### Crystals of space group Pm: minimum direct gaps

Below are minimum direct gaps for 11 crystals of space group Pm, as obtained from calculations with r2SCAN+D3(BJ) in the unnamed plane-wave code. Unlike the other columns, the mean atomic mass does not come from the calculations but from the formula.

| crystal | mean atomic mass (u) | minimum direct gap (eV) |
|---|---|---|
| Ga2Bi2Te3S3 | 103.64 | 0.5 |
| Cd4Te2SeS | 101.98 | 0.6 |
| TiPtSe2S2 | 77.50 | 0.8 |
| WMoSeS3 | 75.82 | 1.6 |
| AlIn3N4 | 53.43 | 0.8 |
| HfTiS6 | 52.34 | 0.9 |
| Y3AlN4 | 43.72 | 2.2 |
| ZrTiS6 | 41.43 | 0.9 |
| HfTiO6 | 40.29 | 2.6 |
| Ga3AlN4 | 36.52 | 3.0 |
| Li4MgZnSiGeO8 | 21.63 | 4.7 |

Where the mean atomic mass is higher, the minimum direct gap is usually smaller. Compared with HfTiS6, WMoSeS3 has a higher mean atomic mass (75.82 u against 52.34 u) but a larger minimum direct gap (1.6 eV against 0.9 eV), contrary to the tendency.

Mean minimum direct gap: 0.9 eV for the 6 crystals that contain sulfur, 2.7 eV for the remaining ones. Of all entries, Li4MgZnSiGeO8 shows the largest minimum direct gap (4.7 eV) and Ga2Bi2Te3S3 the smallest (0.5 eV).